Formation energy, mean nearest-neighbour distance and density, crystals that contain nickel

The formation energy, mean nearest-neighbour distance and density of 16 crystals that contain nickel were calculated with LDA, using ABINIT 10.8.3, and are given in the table. Mean atomic mass is taken from the formula alone.

```
crystal	formation energy (eV/atom)	mean nearest-neighbour distance (Å)	mean atomic mass (u)	density (g/cm³)
Ni2B (I4/mcm)	-0.362	2.09	42.7	8.6
Ni2Si (I4/mmm)	-0.458	2.25	48.5	6.9
Ni3PtSi8 (Pm-3m)	-0.455	2.34	49.7	6.1
Al2NiCu (R3m)	-0.114	2.43	44.1	5.8
NiCu3 (P-6m2)	0.009	2.46	62.3	9.7
CaNi2As2 (I4/mmm)	-0.755	2.46	61.5	6.6
Al2NiRh (Heusler)	-0.860	2.51	53.9	7.3
NiCuSb2 (P-3m1)	-0.169	2.54	91.4	8.7
NiRh3 (P-6m2)	0.081	2.55	91.9	12.1
NiIr3 (P-6m2)	0.081	2.57	158.8	20.2
Al2NiAg (Heusler)	-0.320	2.58	55.1	6.9
InNiSn (half-Heusler)	-0.241	2.63	97.4	8.7
TaNbNi2 (P4/mmm)	-0.192	2.65	97.8	12.1
MgNiBi (half-Heusler)	-0.247	2.65	97.3	8.5
InNiSb (half-Heusler)	-0.194	2.65	98.4	8.5
InNiBi (half-Heusler)	-0.059	2.72	127.5	10.3
```

Mean atomic mass tends to be higher where mean nearest-neighbour distance is larger. Compare MgNiBi and NiIr3. MgNiBi has a larger mean nearest-neighbour distance (2.65 Å vs 2.57 Å), but its mean atomic mass is lower: 97.3 u vs 158.8 u.

Of all entries, InNiBi has the largest mean nearest-neighbour distance, 2.72 Å, and Ni2B the smallest mean nearest-neighbour distance, 2.09 Å. Mean nearest-neighbour distance is almost the same for NiIr3 and Al2NiAg, 2.57 Å and 2.58 Å, while mean atomic mass differs clearly: 158.8 u against 55.1 u.